This brief records the mean nearest-neighbour distance and density calculated for 16 crystals of space group Cm. All values came from PBE calculations run in VASP.

```
crystal       mean nearest-neighbour distance (Å)  density (g/cm³)
Ga2BSbAs2                                  2.2821            5.338
CuRh                                       2.6217           10.451
Bi3Sb5                                     2.9743            7.544
Al3In3Sb4As2                               2.6621            4.763
Hg4Te3Se                                   2.8054            7.416
Ba4Zn2BiSb3                                3.0547            5.587
HfTi5CN5                                   2.1125            6.851
MnCdO2                                     2.0815            5.450
Ta3SbN4O4                                  1.9607            7.818
CdSnTeSe                                   2.8740            6.198
WMo3N2                                     2.1148           11.343
Ni3Au2Sb2                                  2.5892           11.304
Cd2Hg2Te3Se                                2.7915            6.457
HfSiCN                                     1.9842            8.650
Li2Pd7Pt7                                  2.7531           14.707
Tl3AsSeS2                                  2.6308            6.562
```

Sorting by the density did not bring the mean nearest-neighbour distance into any clear order here. For WMo3N2 the density was 11.343 g/cm³ and the mean nearest-neighbour distance 2.1148 Å. For Ni3Au2Sb2 the density was close, at 11.304 g/cm³, but the mean nearest-neighbour distance was 2.5892 Å.